# Computed band gaps in crystals of space group Pm

For 8 crystals of space group Pm I calculated the band gaps with optB86b-vdW, using VASP 6.6.1. The results are in the table. All structures had been relaxed with r2SCAN first, and the calculations here were done on those. I took the mean atomic mass directly from the formula, as it did not come out of the calculations.

```
crystal      mean atomic mass (u)  band gap (eV)
Si3GeSn2N8                  36.17          2.034
SiGe3Sn2N8                  42.53          1.454
TaNb2PO10                   39.84          1.440
TaNb2SbO10                  46.32          1.381
Zr4S5O3                     47.77          0.799
TaNb2AsO10                  42.98          0.351
Ti4Ni3PtSi4                 56.25          0.000
HfTi3Si4                    54.30          0.000
```

Crystals with a higher mean atomic mass mostly had a smaller band gap. SiGe3Sn2N8 and TaNb2PO10 did not fit this. The mean atomic mass of SiGe3Sn2N8 was higher (42.53 u against 39.84 u), but its band gap was larger, 1.454 eV against 1.440 eV. SiGe3Sn2N8 and TaNb2AsO10 had nearly the same mean atomic mass (42.53 u and 42.98 u) but clearly different band gap: 1.454 eV against 0.351 eV.